Calculated density of states near the Fermi level, lattice parameter b and lattice parameter a of crystals of space group Immm that contain nitrogen

The following table contains the calculated density of states near the Fermi level, lattice parameter b and lattice parameter a for 12 crystals of space group Immm that contain nitrogen. All values were obtained with PBEsol in Quantum ESPRESSO.

```
crystal     DOS within 0.2 eV of the Fermi level (states/eV per atom)  b (Å)  a (Å)
Zr3Hf2C2N3                                                       0.25   4.56  3.244
AlW2N3                                                           0.26   4.15  2.828
ZrHf4N5                                                          0.28   4.51  3.186
Zr4HfN5                                                          0.30   4.54  3.207
Hf2NbN3                                                          0.31   4.44  3.155
ZrNb4N5                                                          0.36   4.38  3.112
Zr2HfTi2N5                                                       0.38   4.43  3.120
HfTi2N3                                                          0.39   4.32  3.056
HfTi4N5                                                          0.39   4.28  3.021
ZrTi2N3                                                          0.40   4.35  3.059
Ti4VN5                                                           0.50   4.18  2.955
ZrRu2N3                                                          0.73   4.33  3.255
```

Of the crystals in the table, Zr3Hf2C2N3 had the largest lattice parameter b (4.56 Å) and AlW2N3 the smallest lattice parameter b (4.15 Å). In most cases, a larger lattice parameter b was accompanied by a larger lattice parameter a. The trend was broken by Hf2NbN3 and ZrRu2N3: although the lattice parameter b was larger for Hf2NbN3 (4.44 Å) than for ZrRu2N3 (4.33 Å), the lattice parameter a of Hf2NbN3 was smaller, at 3.155 Å against 3.255 Å. Averaged over the 7 crystals that contain zirconium, the lattice parameter b was 4.44 Å, whereas the average over the rest was 4.27 Å.